Density of states near the Fermi level and volume per atom of crystals of the CsCl type

The density of states near the Fermi level and volume per atom given here for 12 crystals of the CsCl type came from SCAN calculations run in GPAW 26.7.0.

| crystal | DOS within 0.2 eV of the Fermi level (states/eV per atom) | volume per atom (Å³) |
|---|---|---|
| LaMg | 1.0 | 31.3 |
| CaCd | 0.6 | 27.2 |
| CaPd | 0.4 | 21.3 |
| CdAu | 0.2 | 18.5 |
| MgAg | 0.3 | 17.7 |
| MgAu | 0.3 | 17.1 |
| InRh | 0.5 | 16.4 |
| TiRu | 0.2 | 14.3 |
| FePt | 1.0 | 13.9 |
| MnRh | 0.8 | 13.8 |
| AlRh | 0.2 | 13.1 |
| FeNi | 1.3 | 11.4 |

The density of states near the Fermi level and the volume per atom showed no clear relation in this table.